## Calculated band gap and mean nearest-neighbour distance of crystals of space group Fmmm

The table below lists the band gap and mean nearest-neighbour distance of 8 crystals of space group Fmmm, calculated with optB88-vdW in SIESTA. Mean atomic mass in the table comes from the chemical formula, not from the calculations.

| crystal | band gap (eV) | mean nearest-neighbour distance (Å) | mean atomic mass (u) |
|---|---|---|---|
| TaAlN2O | 0.0 | 1.993 | 50.4 |
| Rb2Pt3Se4 | 0.8 | 2.748 | 119.1 |
| TaSbN2O | 0.3 | 2.092 | 69.3 |
| Cs2AgAuBr2Cl4 | 0.0 | 2.722 | 87.2 |
| Rb2Pt3S4 | 1.2 | 2.621 | 98.3 |
| LaTaN2O | 0.7 | 2.161 | 72.8 |
| AuO2 | 0.0 | 2.002 | 76.3 |
| TiTaN2O | 0.0 | 2.036 | 54.6 |

Mean atomic mass and mean nearest-neighbour distance tend to rise together here, with some exceptions. One exception: AuO2 has the higher mean atomic mass (76.3 u against 69.3 u for TaSbN2O), yet its mean nearest-neighbour distance (2.002 Å) is smaller than that of TaSbN2O (2.092 Å).